The table lists the Young's modulus, Poisson's ratio and transverse speed of sound of 9 crystals of space group P2/m, calculated with MACE-MPA-0 in MACE.

```
crystal    Young's modulus (GPa)  Poisson's ratio  transverse speed of sound (km/s)
Ti3GeO8                   265.66            0.272                              4.79
ZrHfTi2N4                 325.17            0.282                              3.97
AlGaCu2O4                 165.40            0.313                              3.39
Hf2VN3                    298.00            0.293                              3.18
Mn2Fe3Ni5                 210.20            0.271                              3.18
Li5PCl2                    26.02            0.341                              2.51
ZrNb2Re                   174.05            0.360                              2.45
NaFe2S4                    50.14            0.297                              2.38
PdPt5Sn8                   75.65            0.371                              1.58
```

Crystals with a higher Young's modulus tend to have a higher transverse speed of sound as well, though not without exception. Compare PdPt5Sn8 with Li5PCl2: the Young's modulus is higher for PdPt5Sn8 (75.65 GPa) than for Li5PCl2 (26.02 GPa), while the transverse speed of sound of PdPt5Sn8 (1.58 km/s) is lower than that of Li5PCl2 (2.51 km/s). This is an exception to the tendency. No crystal in the table has a Young's modulus above that of ZrHfTi2N4, which is 325.17 GPa, and none has one below that of Li5PCl2, which is 26.02 GPa.